Calculated shear modulus and bulk modulus for 9 crystals that contain molybdenum (PET-MAD-S 1.6, UPET). Mean atomic masses were taken from the formulae and are not outputs of the runs.

```json
[
  {"crystal": "WMo3N4", "structure": "C2/m", "shear modulus (GPa)": 167.2, "bulk modulus (GPa)": 306.2, "mean atomic mass (u)": 66.0},
  {"crystal": "WMo3N4", "structure": "Cmce", "shear modulus (GPa)": 164.0, "bulk modulus (GPa)": 305.2, "mean atomic mass (u)": 66.0},
  {"crystal": "WMoSiB", "structure": "P3m1", "shear modulus (GPa)": 138.2, "bulk modulus (GPa)": 236.4, "mean atomic mass (u)": 79.7},
  {"crystal": "WMo3", "structure": "Pmma", "shear modulus (GPa)": 104.3, "bulk modulus (GPa)": 191.9, "mean atomic mass (u)": 117.9},
  {"crystal": "Nb3AlPtMo3", "structure": "Pmm2", "shear modulus (GPa)": 98.2, "bulk modulus (GPa)": 187.6, "mean atomic mass (u)": 98.6},
  {"crystal": "Ti2Al12WMo", "structure": "I4/mmm", "shear modulus (GPa)": 88.9, "bulk modulus (GPa)": 115.7, "mean atomic mass (u)": 43.7},
  {"crystal": "HfPt8Mo", "structure": "P-1", "shear modulus (GPa)": 88.1, "bulk modulus (GPa)": 212.3, "mean atomic mass (u)": 183.5},
  {"crystal": "TiPtMo2", "structure": "P4_2/mmc", "shear modulus (GPa)": 73.3, "bulk modulus (GPa)": 205.8, "mean atomic mass (u)": 108.7},
  {"crystal": "NbMo", "structure": "Imma", "shear modulus (GPa)": 59.4, "bulk modulus (GPa)": 151.1, "mean atomic mass (u)": 94.4}
]
```

There is a general tendency here for a higher bulk modulus to go with a higher shear modulus. The trend fails for HfPt8Mo and WMo3. Although the bulk modulus of HfPt8Mo is higher (212.3 GPa, against 191.9 GPa), its shear modulus is lower, at 88.1 GPa against 104.3 GPa. TiPtMo2 and Nb3AlPtMo3 also go against the trend. TiPtMo2 has the higher bulk modulus (205.8 GPa against 187.6 GPa), yet its shear modulus is lower (73.3 GPa against 98.2 GPa). Range of bulk modulus: from 115.7 GPa for Ti2Al12WMo up to 306.2 GPa for WMo3N4 (C2/m).